**Debye temperature and formation energy across crystals that contain zirconium**

I calculated the Debye temperature and formation energy for 14 crystals that contain zirconium with MACE-MPA-0+D3(BJ), using MACE, and put the results in the table below.

| crystal | structure | elastic Debye temperature (K) | formation energy (eV/atom) |
|---|---|---|---|
| BaSrZrSnO6 | P4mm | 505.98 | −2.9600 |
| BaSrZr2O6 | Cmcm | 504.18 | −3.4669 |
| CaZrO3 | R-3 | 486.71 | −3.4829 |
| Y2ZrO5 | C2/c | 456.76 | −3.6698 |
| ZrTiSi2N4O2 | P1 | 501.33 | −1.7788 |
| Zr3TiNi4Ge4 | P-43m | 425.68 | −0.7383 |
| ZrHf5Si2O16 | I-4m2 | 502.23 | −3.5501 |
| Sr2ZrPdO6 | Fm-3m | 477.66 | −2.5400 |
| Ba4Zr3HfO12 | Im-3m | 500.74 | −3.5053 |
| Ba2ZrHf3Sn2O12 | Cm | 384.17 | −3.1466 |
| ZrO2 | P4_2/nmc | 441.61 | −3.5577 |
| ZrGeO4 | I-4m2 | 472.28 | −2.5901 |
| Sr2ZrSnO6 | Amm2 | 461.29 | −2.9515 |
| ZrSiSe | P4/nmm | 505.83 | −1.2115 |

The formation energy and the Debye temperature don't appear to be related in any obvious way here. Split the table by whether the crystals contain silicon: the 3 that do average 503.13 K in Debye temperature, the others 465.19 K.

Calculations of this kind can't show whether all of these crystals can be made. A few of them exist only on paper so far.